Crystals of space group Pm, with computed maximum zone-centre phonon frequency without LO shift, bulk modulus, mean nearest-neighbour distance and Young's modulus

Calculations with PET-OMat-S in UPET were carried out for 14 crystals of space group Pm, and the resulting maximum zone-centre phonon frequency without LO shift, bulk modulus, mean nearest-neighbour distance and Young's modulus are tabulated below.

```
crystal,"max. phonon at Γ, no LO shift (cm⁻¹)",bulk modulus (GPa),mean nearest-neighbour distance (Å),Young's modulus (GPa)
GaIn2TlSb4,184.3,36.9,2.80,45.5
In2NiCu4Ag,205.1,109.7,2.62,80.0
Ni3Ag3Mo2,232.1,138.1,2.54,93.2
Cd4Te2SeS,242.4,40.1,2.68,36.9
Co6NiRh,273.0,152.6,2.48,237.5
Ni3PdSi2Sn2,350.9,118.0,2.39,105.5
Mo2SiGe3,369.3,153.3,2.59,237.3
ZrHf3Ti4Si8,413.6,145.7,2.54,224.2
CoNi3Pt4Si8,433.4,170.5,2.34,185.4
HfNb3Si4,439.9,177.5,2.54,259.3
ZrV3Si4,457.5,158.6,2.47,217.4
Hf2VNiSi4,459.4,127.5,2.44,140.2
MnFe3B4,756.5,238.1,1.97,369.5
Ca2ZnGe3H2,1241.8,46.3,2.08,66.1
```

At one end of the range lies GaIn2TlSb4, whose mean nearest-neighbour distance of 2.80 Å is the largest in the table. At the other end lies MnFe3B4, with 1.97 Å. A tendency can be seen in the table: where the mean nearest-neighbour distance is larger, the maximum zone-centre phonon frequency without LO shift is usually lower. Exceptions do occur. For HfNb3Si4, a mean nearest-neighbour distance of 2.54 Å is found together with a maximum zone-centre phonon frequency without LO shift of 439.9 cm⁻¹, and for Ni3PdSi2Sn2, a mean nearest-neighbour distance of 2.39 Å together with a maximum zone-centre phonon frequency without LO shift of 350.9 cm⁻¹. Thus HfNb3Si4 has the larger mean nearest-neighbour distance, but its maximum zone-centre phonon frequency without LO shift is higher.